The table lists formation energy, mean nearest-neighbour distance and density for 10 crystals of space group Cm, calculated with SevenNet-l3i5+D3(BJ) in SevenNet 0.13.0. The mean atomic mass follows directly from the formula of each crystal and is not a result of the calculations.

| crystal | formation energy (eV/atom) | mean nearest-neighbour distance (Å) | density (g/cm³) | mean atomic mass (u) |
|---|---|---|---|---|
| MgSiO3 | -2.560 | 1.743 | 3.425 | 20 |
| Mg5CdTe6 | -0.733 | 2.778 | 4.156 | 83 |
| ZnSiO3 | -2.022 | 1.747 | 4.692 | 28 |
| Mg3Zn2CdTe6 | -0.586 | 2.716 | 4.707 | 90 |
| Al4Ga3InN8 | -0.961 | 1.918 | 4.947 | 34 |
| GaIn2Se2S | -0.539 | 2.520 | 4.974 | 82 |
| MgZn4CdTe6 | -0.444 | 2.672 | 5.331 | 97 |
| Sn3Se4S2 | -0.422 | 2.651 | 5.421 | 82 |
| AlGa2In3N6 | -0.416 | 1.987 | 6.171 | 50 |
| Ta2O5 | -2.777 | 1.948 | 8.077 | 63 |

MgSiO3 has the smallest mean nearest-neighbour distance in the table, at 1.743 Å. The largest mean nearest-neighbour distance, 2.778 Å, is found for Mg5CdTe6. Where the mean atomic mass is higher, the mean nearest-neighbour distance is mostly larger as well. An exception is MgZn4CdTe6: its mean atomic mass is higher than that of Mg5CdTe6 (97 u against 83 u), but its mean nearest-neighbour distance is smaller (2.672 Å against 2.778 Å).